Density, elastic constant C13 and shear modulus of crystals of space group R-3m

The table lists the density, elastic constant C13 and shear modulus of 11 crystals of space group R-3m. All values were calculated with PET-OMAD-S in UPET 0.3.1.

```
crystal   density (g/cm³)  C13 (GPa)  shear modulus (GPa)
HfTa4C5              14.3     210.30               166.69
Hf4VC5               11.9     136.81               176.61
Hf2AlC               10.1      59.21                81.55
CoPdO2                8.1     146.87                86.30
TiMoN2                7.5     249.77               117.71
Al4CuIr               6.2      76.00                42.84
RbLaS2                4.0      15.88                18.04
YSc3P4                3.8      60.73                62.34
K4CdBi2               3.6       5.54                 5.17
Ge2B13                3.4      11.83                88.10
Li4AgCl5              3.0      24.26                17.56
```

Where the shear modulus is higher, the density is mostly higher too. Compare Ge2B13 with Al4CuIr. The shear modulus of Ge2B13 is higher, at 88.10 GPa versus 42.84 GPa. Its density, at 3.4 g/cm³ versus 6.2 g/cm³, is lower all the same. Averaged over the 3 crystals that contain hafnium, the shear modulus is 141.62 GPa. Averaged over all others, it is 54.76 GPa.